The 11 crystals that contain indium below are listed with their volume per atom and Debye temperature, computed by PET-OMat-S in UPET.

| crystal | volume per atom (Å³) | elastic Debye temperature (K) |
|---|---|---|
| Sc3AlIn2N6 (Cm) | 11.552 | 649.3 |
| Sc2Ga3InN6 (P31m) | 13.456 | 488.6 |
| AlIn2N3 (P3m1) | 14.201 | 461.4 |
| ScIn5N6 (P-4m2) | 15.854 | 386.8 |
| In3Ag5 (Amm2) | 19.886 | 176.0 |
| In2B2SbP3 (Fmm2) | 19.904 | 254.4 |
| SrLiAl2InP4 (P-42m) | 24.000 | 240.5 |
| Ga3In3SbP5 (Pm) | 25.023 | 305.5 |
| In2CuAgSe4 (Aem2) | 27.272 | 189.6 |
| ZnIn2TeSe3 (Cm) | 30.318 | 187.4 |
| InTe (NiAs type) | 31.531 | 171.7 |

The table shows a broad inverse relation between volume per atom and Debye temperature: a larger volume per atom usually accompanies a lower Debye temperature. Counter to this, Ga3In3SbP5 combines a larger volume per atom than In3Ag5 (25.023 Å³ against 19.886 Å³) with a higher Debye temperature (305.5 K against 176.0 K). The 4 crystals that contain nitrogen have a mean volume per atom of 13.766 Å³, the remaining ones 25.419 Å³.